### Results for point defects in crystals that contain carbon: density of states near the Fermi level and maximum shift of a host atom

In this round I calculated density of states near the Fermi level and maximum shift of a host atom for 12 point defects in crystals that contain carbon using GPAW 26.7.0 with PBEsol, and I list the values here.

| crystal | crystal structure | defect | DOS within 0.4 eV of the Fermi level (states/eV per atom) | max. shift of a host atom (Å) |
|---|---|---|---|---|
| Si5C | Imm2 | C interstitial, cell of 31 atoms | 0.13 | 0.680 |
| Ta3NbC4 | I4/mmm | C vacancy (next to 1 Nb and 5 Ta), cell of 31 atoms | 0.33 | 0.049 |
| HfTaC2 | P4/mmm | Hf-on-Ta antisite, cell of 32 atoms | 0.23 | 0.037 |
| Si4GeC | Imm2 | C-on-Si antisite (next to 1 C), cell of 30 atoms | 0.05 | 0.332 |
| Ge3C | P3m1 | Ge vacancy (site 2 of 6), cell of 31 atoms | 0.17 | 0.625 |
| Al8Si3C3 | C2/m | Si vacancy (8-fold site), cell of 27 atoms | 0.25 | 0.508 |
| WSiC2 | P3m1 | W vacancy (site 2 of 2), cell of 31 atoms | 0.30 | 0.161 |
| Si5Ge2SnC4 | Cm | Ge vacancy (next to 4 Si), cell of 23 atoms | 0.13 | 0.770 |
| YCI | – | Y vacancy, sheet, cell of 23 atoms | 0.23 | 0.208 |
| SnGeSiC | P3m1 | Si interstitial, cell of 37 atoms | 0.16 | 0.298 |
| Si2GeC | Cm | Si vacancy (site 1 of 6), cell of 35 atoms | 0.15 | 1.005 |
| Ti3NbSi2C2 | Pmm2 | Ti vacancy (site 1 of 3), cell of 31 atoms | 0.65 | 0.207 |

As far as I can see, the maximum shift of a host atom tends to run against the density of states near the Fermi level: where the density of states near the Fermi level is higher, the maximum shift of a host atom is usually smaller. The trend does not hold for the Si vacancy in Si2GeC and the C-on-Si antisite in Si4GeC. Although the density of states near the Fermi level of the Si vacancy in Si2GeC is higher (0.15 states/eV per atom compared with 0.05 states/eV per atom), its maximum shift of a host atom of 1.005 Å is larger than the 0.332 Å of the C-on-Si antisite in Si4GeC. Another exception comes from the Ti vacancy in Ti3NbSi2C2 and the Hf-on-Ta antisite in HfTaC2. Although the Ti vacancy in Ti3NbSi2C2 has the higher density of states near the Fermi level of the two (0.65 states/eV per atom versus 0.23 states/eV per atom), its maximum shift of a host atom (0.207 Å) is larger than that of the Hf-on-Ta antisite in HfTaC2 (0.037 Å). Among the crystals that contain germanium, 5 in all, the density of states near the Fermi level averages 0.13 states/eV per atom, against 0.30 states/eV per atom for the others. Of the crystals in the table, the Ti vacancy in Ti3NbSi2C2 has the highest density of states near the Fermi level (0.65 states/eV per atom) and the C-on-Si antisite in Si4GeC the lowest density of states near the Fermi level (0.05 states/eV per atom).